**Table of volume per atom, density of states near the Fermi level, c-axis Drude plasma energy and product of resistivity and mean free path for crystals that contain ruthenium**

For 9 crystals that contain ruthenium we calculated volume per atom, density of states near the Fermi level, c-axis Drude plasma energy and product of resistivity and mean free path with PBEsol, using Quantum ESPRESSO, and collected the results in the table.

| crystal | structure | volume per atom (Å³) | DOS within 0.2 eV of the Fermi level (states/eV per atom) | c-axis Drude plasma energy (eV) | resistivity × mean free path (×10⁻¹⁶ Ω m²) |
|---|---|---|---|---|---|
| LaRu2Si2 | I4/mmm | 17.361 | 0.435 | 5.709 | 15.307 |
| LaRu2P2 | I4/mmm | 17.055 | 0.490 | 5.733 | 13.435 |
| IrRu | P4/nmm | 13.687 | 0.873 | 8.996 | 4.173 |
| TiGaRu2 | P4/mmm | 13.645 | 0.605 | 5.939 | 9.905 |
| Al3Ru2 | I4/mmm | 13.453 | 0.261 | 2.991 | 16.716 |
| RhRu | P4/nmm | 13.429 | 1.043 | 8.069 | 4.090 |
| TiCuRu2 | P4/mmm | 13.166 | 1.089 | 5.212 | 7.096 |
| Al2CuRu | P4/mmm | 13.035 | 0.299 | 4.970 | 12.032 |
| Ru2SiGe | P4/mmm | 12.904 | 0.147 | 5.307 | 15.206 |

For the density of states near the Fermi level, the two ends of the table are Ru2SiGe at 0.147 states/eV per atom and TiCuRu2 at 1.089 states/eV per atom. Crystals with a larger product of resistivity and mean free path mostly have a lower density of states near the Fermi level. An exception appears with LaRu2Si2 (product of resistivity and mean free path 15.307 ×10⁻¹⁶ Ω m², density of states near the Fermi level 0.435 states/eV per atom) and Al2CuRu (product of resistivity and mean free path 12.032 ×10⁻¹⁶ Ω m², density of states near the Fermi level 0.299 states/eV per atom): the crystal with the larger product of resistivity and mean free path, LaRu2Si2, has the higher density of states near the Fermi level.